The table lists the isotopically pure lattice thermal conductivity at 300 K, volume per atom and maximum zone-centre phonon frequency without LO shift of 8 crystals of three elements. All values were calculated with r2SCAN in the unnamed plane-wave code.

```json
[
  {"crystal": "GaAl3N4 (R3m)", "lattice thermal conductivity at 300 K, single isotopes (W/(m K))": 138.69, "volume per atom (Å³)": 10.67, "max. phonon at Γ, no LO shift (cm⁻¹)": 842.3},
  {"crystal": "Zn2SnO4 (Imma)", "lattice thermal conductivity at 300 K, single isotopes (W/(m K))": 13.36, "volume per atom (Å³)": 11.58, "max. phonon at Γ, no LO shift (cm⁻¹)": 647.7},
  {"crystal": "Cd2SnO4 (Pbam)", "lattice thermal conductivity at 300 K, single isotopes (W/(m K))": 7.07, "volume per atom (Å³)": 12.68, "max. phonon at Γ, no LO shift (cm⁻¹)": 611.5},
  {"crystal": "Sr6HfO8 (Fm-3m)", "lattice thermal conductivity at 300 K, single isotopes (W/(m K))": 5.03, "volume per atom (Å³)": 17.34, "max. phonon at Γ, no LO shift (cm⁻¹)": 581.6},
  {"crystal": "Ga3B2As5 (R3m)", "lattice thermal conductivity at 300 K, single isotopes (W/(m K))": 26.77, "volume per atom (Å³)": 19.05, "max. phonon at Γ, no LO shift (cm⁻¹)": 659.5},
  {"crystal": "Ga3AsP2 (P-4m2)", "lattice thermal conductivity at 300 K, single isotopes (W/(m K))": 39.91, "volume per atom (Å³)": 21.05, "max. phonon at Γ, no LO shift (cm⁻¹)": 380.5},
  {"crystal": "Zn3CdSe4 (Pmm2)", "lattice thermal conductivity at 300 K, single isotopes (W/(m K))": 8.05, "volume per atom (Å³)": 24.13, "max. phonon at Γ, no LO shift (cm⁻¹)": 222.5},
  {"crystal": "MgHgS2 (I-42d)", "lattice thermal conductivity at 300 K, single isotopes (W/(m K))": 1.35, "volume per atom (Å³)": 24.23, "max. phonon at Γ, no LO shift (cm⁻¹)": 356.1}
]
```

Compare the volume per atom with the maximum zone-centre phonon frequency without LO shift. Where the volume per atom is larger, the maximum zone-centre phonon frequency without LO shift tends to be lower. An exception is Ga3B2As5. Its volume per atom of 19.05 Å³ is larger than the 12.68 Å³ of Cd2SnO4. Its maximum zone-centre phonon frequency without LO shift of 659.5 cm⁻¹ is higher than the 611.5 cm⁻¹ of Cd2SnO4. No crystal in the table has a volume per atom above that of MgHgS2, which is 24.23 Å³. No crystal has one below that of GaAl3N4, which is 10.67 Å³. Averaged over the 3 crystals that contain oxygen, the volume per atom is 13.87 Å³. Averaged over the others, it is 19.83 Å³.